## Calculated substitution energy and gap between filled and empty levels for point defects in crystals that contain titanium

The following table collects the substitution energy and gap between filled and empty levels for 8 point defects in crystals that contain titanium. Every entry comes from a calculation with r2SCAN+D3(BJ)-ATM in the unnamed plane-wave code.

| crystal | crystal structure | defect | substitution energy (eV) | gap between filled and empty levels (eV) |
|---|---|---|---|---|
| TiO2 | Pnma | Se-doped, cell of 24 atoms | 5.0 | 1.65 |
| Hf3TiO8 | P-43m | Nb-doped, cell of 48 atoms | 2.4 | 0.00 |
| Sr3Ti2O7 | I4/mmm | Zr-doped, cell of 48 atoms | -0.1 | 2.37 |
| ZrHf2TiO8 | P-42m | Ta-doped, cell of 48 atoms | 3.1 | 0.31 |
| TiS2 | CdI2 type | Hf-doped, cell of 27 atoms | -0.7 | 0.26 |
| SrTiO3 | I4/mcm | Au-doped, cell of 40 atoms | 11.6 | 0.00 |
| TiZnO3 | R-3 | Hg-doped, cell of 40 atoms | 3.3 | 3.25 |
| ZrTiSe2S2 | P3m1 | Br-doped, cell of 24 atoms | -0.2 | 0.00 |

The gap between filled and empty levels and the substitution energy do not seem to follow each other here in any clear way. We treat the defects as neutral and take the energies for atoms exchanged with the pure elements.